For 9 crystals that contain aluminium, I calculated the formation energy, mean nearest-neighbour distance and Drude plasma energy with PBE in VASP. The results are in the table below.

| crystal | structure | formation energy (eV/atom) | mean nearest-neighbour distance (Å) | Drude plasma energy (eV) |
|---|---|---|---|---|
| TiAl2Ag | P-6m2 | −0.220 | 2.8109 | 3.708 |
| TiAl | Amm2 | −0.271 | 2.7397 | 2.271 |
| Sc2AlRu3 | P-3m1 | −0.532 | 2.6583 | 4.528 |
| Al3RhIr2 | P-3m1 | −0.991 | 2.6032 | 4.545 |
| AlCu3Pt | R3m | −0.117 | 2.5944 | 6.542 |
| Al4CuIr | I422 | −0.428 | 2.5683 | 5.685 |
| Al3Pd2 | P-3m1 | −0.769 | 2.5468 | 5.798 |
| TaAlCoNi | P4mm | −0.420 | 2.5200 | 4.711 |
| Be2AlNi3 | P-3m1 | −0.476 | 2.2995 | 6.523 |

Crystals with a higher Drude plasma energy tend, on the whole, to have a smaller mean nearest-neighbour distance. This does not hold for AlCu3Pt and TaAlCoNi. The Drude plasma energy of AlCu3Pt is higher, at 6.542 eV against 4.711 eV, but its mean nearest-neighbour distance is larger, at 2.5944 Å against 2.5200 Å. Of the crystals in the table, AlCu3Pt has the highest Drude plasma energy, at 6.542 eV, and TiAl has the lowest Drude plasma energy, at 2.271 eV.